**Properties of crystals of space group R3: band gap, effective hole mass, formation energy and lattice parameter a**

This table contains band gap, effective hole mass, formation energy and lattice parameter a of 7 crystals of space group R3, computed at the AM05 level with SIESTA.

| crystal | band gap (eV) | hole mass (mₑ) | formation energy (eV/atom) | a (Å) |
|---|---|---|---|---|
| Li2TiMoO6 | 3.114 | 2.0 | -2.4193 | 5.076 |
| Mg2GeSnO6 | 2.209 | 2.0 | -2.0371 | 5.190 |
| AlGaIn2O6 | 1.937 | 1.9 | -1.9661 | 5.213 |
| Li2HfMoO6 | 3.059 | 2.6 | -2.4922 | 5.240 |
| Li2VBiO6 | 0.925 | 1.4 | -1.7225 | 5.259 |
| Li2MoSnO6 | 2.091 | 1.9 | -1.8629 | 5.273 |
| Cd2GeSnO6 | 0.556 | 2.1 | -1.3612 | 5.467 |

Crystals with a larger lattice parameter a mostly have a smaller band gap. An exception is seen for Li2HfMoO6 and Mg2GeSnO6: Li2HfMoO6 has the larger lattice parameter a of the two (5.240 Å against 5.190 Å), yet its band gap is larger (3.059 eV against 2.209 eV).